Calculated surface energy and electron affinity of films that contain oxygen

The surface energy and electron affinity listed here for 14 films that contain oxygen are calculated values (r2SCAN+D3(BJ), the unnamed code).

```
crystal        crystal structure    film  surface energy (J/m²)  electron affinity (eV)
BeO(101)                P4_2/mnm   7.0 Å                  2.111                    1.33
Al2O3(10-11)                R-3c   6.0 Å                  1.695                    2.50
ScAlO3(11-20)                R3c   7.7 Å                  1.948                    2.51
ZrO2(101)               P4_2/nmc  14.7 Å                  1.487                    2.89
AlCuO2(10-10)           P6_3/mmc   4.9 Å                  1.326                    3.04
HfO2(001)                 P2_1/c  13.1 Å                  1.943                    3.10
BaBiClO2(100)               Cmcm   5.8 Å                  0.890                    3.33
MgTiO3(11-20)                R3c   7.6 Å                  1.817                    3.81
ZrTiO4(100)                I-4m2   9.7 Å                  1.054                    3.85
Rh2O3(0001)                 R-3c   9.3 Å                  1.864                    4.40
SiGeO4(010)                 Cmmm  15.3 Å                  1.546                    4.89
V2O5(100)                   Pmmn   3.5 Å                  0.593                    5.22
Ag2CO3(001)               P2_1/m  14.8 Å                  0.720                    5.37
Ag2SeO4(001)                Fddd  12.5 Å                  0.498                    5.40
```

Sorting by electron affinity roughly reverses the order by surface energy, with lower surface energies mostly among crystals of larger electron affinity. Not every pair fits. Although the electron affinity of Rh2O3(0001) is larger than that of AlCuO2(10-10) (4.40 eV, 3.04 eV), its surface energy, 1.864 J/m², is higher than the 1.326 J/m² of AlCuO2(10-10).